The following data cover 9 crystals that contain oxygen. Their band gaps were calculated with WC, using ABINIT 10.8.3. All crystal structures were relaxed beforehand with PBEsol. The column of mean atomic mass follows directly from each formula rather than from the calculations.

```
crystal     structure  band gap (eV)  mean atomic mass (u)
SiP2O7         P6_3/m          6.022                 20.20
AlPO4          P3_121          5.766                 20.33
Al3GaO6            R3          4.824                 24.67
ScAlGaInO6         Cm          2.906                 35.25
MgZn3O4          Amm2          1.104                 35.56
AlGaCu2O4       P-3m1          1.344                 35.97
Y2O3             R-3c          4.419                 45.16
Cu2O            Pn-3m          0.522                 47.70
Ba2NaIO6        Fm-3m          2.330                 52.05
```

The largest band gap in the table belongs to SiP2O7, at 6.022 eV, and the smallest to Cu2O, at 0.522 eV. On the whole, a larger band gap goes with a lower mean atomic mass. The tendency does not hold for Y2O3 and MgZn3O4. Here the crystal with the larger band gap, Y2O3 (4.419 eV against 1.104 eV), has the higher mean atomic mass (45.16 u against 35.56 u).